**Table of lattice parameter b, density and lattice parameter a for crystals of space group P2 that contain oxygen**

The following table gives the lattice parameter b, density and lattice parameter a for 18 crystals of space group P2 that contain oxygen. The values are results of LDA calculations run in SIESTA.

| crystal | b (Å) | density (g/cm³) | a (Å) |
|---|---|---|---|
| Y2TaNbO8 | 5.34 | 6.83 | 5.066 |
| HfTi2VO8 | 5.35 | 5.46 | 5.339 |
| ZrHfTiSiO8 | 5.38 | 5.63 | 5.339 |
| ScTa2AlO8 | 5.52 | 7.41 | 4.614 |
| AlCuW2O8 | 5.52 | 8.07 | 4.490 |
| ZrHfTiMoO8 | 5.52 | 5.90 | 5.514 |
| ZrHfTiNbO8 | 5.53 | 5.80 | 5.537 |
| AuMo2SbO8 | 5.58 | 7.07 | 4.980 |
| AuW2SbO8 | 5.59 | 8.90 | 5.002 |
| Sc2TaNbO8 | 5.59 | 6.07 | 4.779 |
| ZrHfNbMoO8 | 5.60 | 6.15 | 5.607 |
| MgZnW2O8 | 5.63 | 7.65 | 4.628 |
| ScCuW2O8 | 5.66 | 7.66 | 4.702 |
| ZnCdWMoO8 | 5.73 | 7.19 | 4.787 |
| InCuW2O8 | 5.73 | 8.33 | 4.741 |
| MgCdWMoO8 | 5.73 | 6.60 | 4.818 |
| ZnCdMo2O8 | 5.74 | 6.13 | 4.787 |
| MgCdW2O8 | 5.74 | 7.64 | 4.811 |

- Of all crystals listed, ZrHfNbMoO8 shows the largest lattice parameter a (5.607 Å). At the other end of the range stands AlCuW2O8, with 4.490 Å.
- In general, the lattice parameter a is smaller where the density is higher.
- A counterexample is provided by AuW2SbO8 and ScTa2AlO8. The former has the higher density, 8.90 g/cm³ as opposed to 7.41 g/cm³, but the larger lattice parameter a, 5.002 Å as opposed to 4.614 Å.
- The 5 crystals that contain hafnium have a mean lattice parameter a of 5.467 Å, compared with 4.785 Å for the remaining ones.